**Crystals of the Cu3Au type: calculated product of resistivity and mean free path and mean nearest-neighbour distance**

For 11 crystals of the Cu3Au type, the table gives the product of resistivity and mean free path and mean nearest-neighbour distance as we calculate them with PBEsol, using VASP.

\begin{tabular}{lrr}
\hline
crystal & resistivity × mean free path (×10⁻¹⁶ Ω m²) & mean nearest-neighbour distance (Å) \\
\hline
CoRh3 & 4.49 & 2.633 \\
AuPt3 & 6.17 & 2.797 \\
Fe3Pt & 6.22 & 2.593 \\
AuPd3 & 6.48 & 2.775 \\
CuMo3 & 7.24 & 2.725 \\
FeAg3 & 8.56 & 2.812 \\
Mg3In & 9.16 & 3.148 \\
LuPt3 & 10.36 & 2.837 \\
BaBi3 & 13.00 & 3.577 \\
Ni3Ge & 25.48 & 2.493 \\
TiPt3 & 32.49 & 2.756 \\
\hline
\end{tabular}

No clear tendency connects product of resistivity and mean free path and mean nearest-neighbour distance in the table. The mean nearest-neighbour distance ranges from 2.493 Å for Ni3Ge to 3.577 Å for BaBi3.